Crystals of space group Cmc2_1 that contain oxygen, calculated density, volume per atom and formation energy

The table lists density, volume per atom and formation energy for 16 crystals of space group Cmc2_1 that contain oxygen, calculated with SevenNet-0 in SevenNet 0.13.0. The mean atomic mass is not calculated but follows from the formula.

| crystal | density (g/cm³) | volume per atom (Å³) | mean atomic mass (u) | formation energy (eV/atom) |
|---|---|---|---|---|
| Mg3Zr2O7 | 4.330 | 11.739 | 30.61 | -2.9546 |
| MgZn2O3 | 4.549 | 12.354 | 33.84 | -1.8713 |
| LaSbO4 | 6.390 | 14.061 | 54.11 | -2.3944 |
| Zn2CdO3 | 5.847 | 13.782 | 48.53 | -1.3153 |
| La3AlO6 | 5.686 | 15.760 | 53.97 | -3.4163 |
| Si2P2O | 2.332 | 19.103 | 26.82 | -0.7608 |
| BaSrSnO4 | 5.931 | 16.304 | 58.24 | -2.3884 |
| NbInO4 | 5.460 | 13.772 | 45.29 | -2.0932 |
| ScTaO4 | 6.147 | 13.052 | 48.32 | -3.1203 |
| Mg3Hf2O7 | 6.498 | 11.540 | 45.16 | -3.0791 |
| TaGaO4 | 6.707 | 12.983 | 52.44 | -2.2979 |
| BaCaSnO4 | 5.443 | 15.695 | 51.44 | -2.3581 |
| Zn2GaNO2 | 5.574 | 12.239 | 41.08 | -1.1461 |
| Si2N2O | 2.732 | 12.177 | 20.04 | -1.6882 |
| Mg3Ti2O7 | 3.735 | 10.397 | 23.39 | -2.8862 |
| Ge2N2O | 4.395 | 14.303 | 37.85 | -0.5946 |

- TaGaO4 has the highest density (6.707 g/cm³), Si2P2O the lowest density (2.332 g/cm³).
- A higher density tends to go with a higher mean atomic mass, with some exceptions.
- Mg3Hf2O7 is an exception: its density is higher than that of La3AlO6 (6.498 g/cm³ against 5.686 g/cm³), yet its mean atomic mass is lower (45.16 u against 53.97 u).
- More room per atom makes La3AlO6 less dense than Mg3Hf2O7, although its atoms are heavier. The volumes per atom are 15.760 Å³ and 11.540 Å³.
- TaGaO4 and BaSrSnO4 also depart from the tendency: the density of TaGaO4 is higher (6.707 g/cm³ against 5.931 g/cm³), but its mean atomic mass is lower (52.44 u against 58.24 u).
- The volume per atom of BaSrSnO4 is 16.304 Å³, against 12.983 Å³ for TaGaO4. This is why BaSrSnO4 is less dense than TaGaO4 despite its heavier atoms.
- Along Mg3Ti2O7 3.735 g/cm³, Mg3Zr2O7 4.330 g/cm³, Mg3Hf2O7 6.498 g/cm³, where one element descends its group, the density rises steadily.